For 8 crystals that contain manganese, we report the density of states near the Fermi level and maximum atomic spin moment as obtained from calculations with SCAN, run in VASP.

```
crystal      structure  DOS within 0.2 eV of the Fermi level (states/eV per atom)  max. spin moment of an atom (μB)
MnFe2Si        Heusler                                                       0.90                              2.83
Mn3Ge       Cu3Au type                                                       0.85                              2.34
MnCo         CsCl type                                                       0.78                              3.06
Ti2MnOs        Heusler                                                       0.53                              0.97
MnPd         CsCl type                                                       0.50                              4.14
MnNi         CsCl type                                                       0.48                              3.82
MnAu4             I4/m                                                       0.28                              4.18
Li2MgMnPd4        R-3m                                                       0.21                              4.13
```

Of all entries, MnFe2Si has the highest density of states near the Fermi level, at 0.90 states/eV per atom, while Li2MgMnPd4 has the lowest density of states near the Fermi level, at 0.21 states/eV per atom. As a rule, though not without exceptions, the crystals whose density of states near the Fermi level is higher are those whose maximum atomic spin moment is smaller. An example that runs the other way is MnFe2Si, whose density of states near the Fermi level of 0.90 states/eV per atom is higher than the 0.53 states/eV per atom of Ti2MnOs, while its maximum atomic spin moment, 2.83 μB, is larger than the 0.97 μB found for Ti2MnOs.